Listed: 9 crystals with the cubic perovskite structure that contain oxygen, with their densities of states near the Fermi level from PBEsol calculations in GPAW 26.7.0. The mean atomic mass is not a calculated result. It follows from the formula.

```
crystal  mean atomic mass (u)  DOS within 0.2 eV of the Fermi level (states/eV per atom)
SrPbO3                   68.6                                                       0.23
ScInO3                   41.6                                                       0.50
SrMoO3                   46.3                                                       0.35
LaAgO3                   59.0                                                       0.17
YVO3                     37.6                                                       0.52
CaFeO3                   28.8                                                       0.22
AlAgO3                   36.6                                                       0.23
LaNiO3                   49.1                                                       0.28
LuVO3                    54.8                                                       0.54
```

Range of the density of states near the Fermi level: from 0.17 states/eV per atom for LaAgO3 to 0.54 states/eV per atom for LuVO3. There is no clear relation between the density of states near the Fermi level and the mean atomic mass of these crystals.